This log entry collects the band gaps of 8 crystals that contain zinc, calculated at the optB88-vdW level in CP2K 2026.2. No relaxation was part of these runs. The structures had already been relaxed with PBE. Unlike the other columns, the mean atomic mass was not obtained from the calculations. It follows from the formula.

```json
[
  {"crystal": "Mg3ZnSi4N8", "structure": "P1", "mean atomic mass (u)": 22.67, "band gap (eV)": 3.671},
  {"crystal": "MgZnSi2N4", "structure": "Pc", "mean atomic mass (u)": 25.24, "band gap (eV)": 3.447},
  {"crystal": "ZnGeN2", "structure": "Pna2_1", "mean atomic mass (u)": 41.51, "band gap (eV)": 1.761},
  {"crystal": "Ba2ZnMoO6", "structure": "Fm-3m", "mean atomic mass (u)": 53.20, "band gap (eV)": 2.285},
  {"crystal": "ZnNiCu2", "structure": "P4/mmm", "mean atomic mass (u)": 62.79, "band gap (eV)": 0.000},
  {"crystal": "ZnAg2SiSe4", "structure": "I-4", "mean atomic mass (u)": 78.14, "band gap (eV)": 0.763},
  {"crystal": "Zn3Bi2", "structure": "Pn-3m", "mean atomic mass (u)": 122.82, "band gap (eV)": 0.000},
  {"crystal": "ZnIr", "structure": "NiAs type", "mean atomic mass (u)": 128.80, "band gap (eV)": 0.000}
]
```

Set side by side, mean atomic mass and band gap mostly run against each other, a higher mean atomic mass going with a smaller band gap. Compared with ZnGeN2, Ba2ZnMoO6 has a higher mean atomic mass, 53.20 u against 41.51 u, and nevertheless a larger band gap, 2.285 eV against 1.761 eV. Those that contain nitrogen, 3 in number, average a band gap of 2.960 eV. For the other crystals the mean is 0.610 eV.